PBE calculations performed in SIESTA provide the work function and density of states near the Fermi level of the 8 films with (001) faces that contain platinum collected here. The crystal structures used here had previously been relaxed with PBEsol.

\begin{tabular}{lrrrr}
\hline
crystal & crystal structure & film & work function (eV) & DOS within 0.2 eV of the Fermi level (states/eV per atom) \\
\hline
Cu4Pt(001) & Immm & 13.0 Å & 4.011 & 0.38 \\
PtSn4(001) & Ccce & 6.4 Å & 4.007 & 0.48 \\
TiPt(001) & Pmma & 9.6 Å & 3.450 & 1.09 \\
Pt4Ru(001) & – & 14 Å, Pt at the surface & 4.741 & 1.12 \\
PdPt3Ru(001) & – & 14 Å, Pd at the surface & 4.405 & 1.14 \\
AuPt3Ru(001) & – & 14 Å, Au at the surface & 4.566 & 1.21 \\
NiPt3Ru(001) & – & 14 Å, Ni at the surface & 4.264 & 1.33 \\
Pt(001) & fcc & 5.9 Å & 5.506 & 1.82 \\
\hline
\end{tabular}

Density of states near the Fermi level and work function are positively correlated in this set: crystals whose density of states near the Fermi level is higher mostly have a larger work function. One exception concerns NiPt3Ru(001) and Pt4Ru(001). The density of states near the Fermi level is higher for NiPt3Ru(001) (1.33 states/eV per atom) than for Pt4Ru(001) (1.12 states/eV per atom), whereas the work function is smaller for NiPt3Ru(001) (4.264 eV) than for Pt4Ru(001) (4.741 eV). A further deviation concerns TiPt(001). Its density of states near the Fermi level is higher than that of Cu4Pt(001) (1.09 states/eV per atom against 0.38 states/eV per atom), but its work function is nevertheless smaller, at 3.450 eV compared with 4.011 eV for Cu4Pt(001).